Table of shear modulus, longitudinal speed of sound, elastic constant C13 and elastic constant C33 for crystals that contain niobium

Using MACE-MPA-0 in MACE 0.3.16, we calculate the shear modulus, longitudinal speed of sound, elastic constant C13 and elastic constant C33 for each of 11 crystals that contain niobium. The table shows the values.

```
crystal,structure,shear modulus (GPa),longitudinal speed of sound (km/s),C13 (GPa),C33 (GPa)
Ta2Nb3CN4,P3m1,143.19,7.22,212,694.5
TiNb2CN2,I4mm,141.46,8.19,149,461.4
Ti2NbVN4,R3m,124.05,8.12,200,355.0
NbAl2Ru3,P4/mmm,117.09,6.59,127,389.9
TaNbC,P3m1,104.96,5.92,167,458.4
NbC,WC type,81.55,7.77,247,583.7
Nb3W2Mo,P3m1,80.01,5.57,233,329.2
NbGeO4,R-3m,76.63,7.15,164,243.2
Ba2NbSnO6,I4/m,70.72,5.25,35,184.5
TiNbO4,R-3m,61.13,7.55,223,268.7
TaNbMo,P3m1,55.46,5.09,209,251.9
```

- The shear modulus tends to rise with the elastic constant C33: where the elastic constant C33 is higher, the shear modulus is mostly higher too.
- The tendency does not hold for NbC and Ti2NbVN4. Although NbC has the higher elastic constant C33 of the two, 583.7 GPa against 355.0 GPa, its shear modulus of 81.55 GPa is lower than the 124.05 GPa of Ti2NbVN4.
- The 4 crystals that contain carbon have a mean elastic constant C33 of 549.5 GPa, the others one of 288.9 GPa.